## Crystals of space group Cmme that contain oxygen and their band gap and lattice parameter a

The band gap and lattice parameter a given below for 8 crystals of space group Cmme that contain oxygen were obtained from PBE calculations performed with CP2K.

| crystal | band gap (eV) | a (Å) |
|---|---|---|
| Y3TaO7 | 2.0 | 7.448 |
| InAgO | 0.0 | 6.465 |
| InHgO | 0.0 | 6.416 |
| Ba2ClOF | 3.2 | 6.216 |
| InCuO | 0.0 | 6.034 |
| Cd2ClOF | 1.0 | 6.033 |
| Pb2ClOF | 2.6 | 5.859 |
| LiCuO | 1.1 | 5.680 |

The lattice parameter a and the band gap do not appear to be correlated in any obvious way for these crystals. Across the table, the lattice parameter a is largest for Y3TaO7 (7.448 Å) and smallest for LiCuO (5.680 Å).